# The density, formation energy and mean nearest-neighbour distance of crystals that contain antimony

The following table gives the calculated density, formation energy and mean nearest-neighbour distance of 9 crystals that contain antimony. The calculations were carried out with PBEsol in VASP. No calculation enters the mean atomic mass, which is fixed by the formula of each crystal.

```
crystal	density (g/cm³)	mean atomic mass (u)	formation energy (eV/atom)	mean nearest-neighbour distance (Å)
Hf2Pb4Sb2O13 (Imm2)	9.05	78	-2.08	2.08
NbSbO5 (Cmc2_1)	4.93	42	-2.00	1.95
Al5InSbN5 (P3m1)	4.57	37	-0.93	1.99
Sr3Zn6Sb3AsP2 (P31m)	5.46	77	-0.53	2.65
SbSeI (Pnma)	5.44	109	-0.41	2.82
Al4SbAs2P (Cm)	3.59	51	-0.35	2.44
BiSbTe2Se (Cm)	7.19	133	-0.22	2.97
V3Sb2Se3 (P-62m)	6.76	79	-0.19	2.55
Ga3In3Sb4As2 (Cm)	5.60	99	-0.11	2.60
```

- The highest density in the table is found for Hf2Pb4Sb2O13 (9.05 g/cm³), and the lowest density for Al4SbAs2P (3.59 g/cm³).
- A tendency is seen for the density to increase with the mean atomic mass: crystals with a higher mean atomic mass mostly show a higher density.
- The tendency does not hold for SbSeI and Hf2Pb4Sb2O13. Here SbSeI has the higher mean atomic mass (109 u, against 78 u for Hf2Pb4Sb2O13), but its density, 5.44 g/cm³, is lower than the 9.05 g/cm³ found for Hf2Pb4Sb2O13.
- SbSeI is the less dense of the two even though its atoms are heavier. The reason is that they take up more room: the volume per atom is 33.3 Å³ for SbSeI, against 14.3 Å³ for Hf2Pb4Sb2O13.